### Calculated density of states near the Fermi level and Fermi velocity for crystals of space group P3m1

The table below lists the density of states near the Fermi level and Fermi velocity of 10 crystals of space group P3m1, calculated with LDA in FLEUR MaX-R8.1. The crystal structures were relaxed beforehand with PBE. Note on the columns: the mean atomic mass is obtained from the formula, not from the calculations.

| crystal | mean atomic mass (u) | DOS within 0.2 eV of the Fermi level (states/eV per atom) | mean Fermi velocity (×10⁵ m/s) |
|---|---|---|---|
| InCuSnBi | 126.51 | 0.51 | 8.3 |
| CoPdPt | 120.14 | 1.17 | 3.5 |
| ZrWGe | 115.90 | 0.55 | 3.7 |
| TaMoN | 96.97 | 0.64 | 5.4 |
| ZrWN | 96.36 | 0.33 | 6.1 |
| ZrWC | 95.69 | 0.59 | 2.1 |
| Co2AgRh | 82.16 | 0.87 | 3.5 |
| HfNbN2 | 74.85 | 0.68 | 2.8 |
| TiNbN2 | 42.20 | 0.70 | 2.8 |
| MnGeN2 | 38.90 | 0.52 | 2.4 |

- In general, the higher the Fermi velocity, the higher the mean atomic mass, although the trend is not strict.
- Compare ZrWN and CoPdPt: the Fermi velocity is 6.1 ×10⁵ m/s for ZrWN and 3.5 ×10⁵ m/s for CoPdPt, so ZrWN has the higher Fermi velocity. Its mean atomic mass, however, is lower: 96.36 u against 120.14 u.
- Likewise, TiNbN2 has a higher Fermi velocity than ZrWC, 2.8 ×10⁵ m/s against 2.1 ×10⁵ m/s, while the mean atomic mass of TiNbN2 is lower than that of ZrWC, 42.20 u against 95.69 u.
- The highest Fermi velocity in the table belongs to InCuSnBi, with 8.3 ×10⁵ m/s. The lowest belongs to ZrWC, with 2.1 ×10⁵ m/s.